## Crystals of space group P3m1, calculated maximum zone-centre phonon frequency without LO shift, minimum optical phonon frequency and mean nearest-neighbour distance

Set: 9 crystals of space group P3m1. Quantities: maximum zone-centre phonon frequency without LO shift, minimum optical phonon frequency and mean nearest-neighbour distance. Source: WC calculations in SIESTA.

| crystal | max. phonon at Γ, no LO shift (cm⁻¹) | min. optical phonon at Γ (cm⁻¹) | mean nearest-neighbour distance (Å) |
|---|---|---|---|
| Sn2SeS | 213 | 47.39 | 2.82 |
| GaInSb2 | 208 | 30.44 | 2.71 |
| In2SbAs | 207 | 31.81 | 2.70 |
| ZnCdTeSe | 215 | 32.78 | 2.56 |
| ZnCdSe2 | 216 | 31.91 | 2.51 |
| Al2GaAs3 | 371 | 58.34 | 2.47 |
| LiAlS2 | 561 | 80.32 | 2.25 |
| CuBiNF | 639 | 15.39 | 2.04 |
| SiC | 929 | 164.40 | 1.90 |

The mean nearest-neighbour distance spans from 1.90 Å for SiC to 2.82 Å for Sn2SeS. In most cases, where the mean nearest-neighbour distance is larger, the maximum zone-centre phonon frequency without LO shift is lower. Compare Sn2SeS and In2SbAs. Sn2SeS has the larger mean nearest-neighbour distance, 2.82 Å against 2.70 Å. Its maximum zone-centre phonon frequency without LO shift, 213 cm⁻¹, is still higher than the 207 cm⁻¹ of In2SbAs.